Band gap and electron affinity of sheets that contain selenium

Using Quantum ESPRESSO with WC, we computed the band gap and electron affinity of 8 sheets that contain selenium. The results are listed in the table.

```
crystal,band gap (eV),electron affinity (eV)
GaSe,2.1,3.81
Mo3Te4Se2,1.3,3.74
Mo3Te2Se4,1.4,3.75
Bi2Se3,0.8,5.15
GeSe,0.9,3.44
Al2SeS,2.0,4.08
BiAsTe2Se,0.7,4.45
WMoSe4,1.5,3.69
```

Sorting the crystals by electron affinity did not bring them into any recognisable order of band gap. For GaSe and Mo3Te2Se4, the electron affinity was nearly equal, 3.81 eV against 3.75 eV, yet the band gap differed clearly, 2.1 eV against 1.4 eV.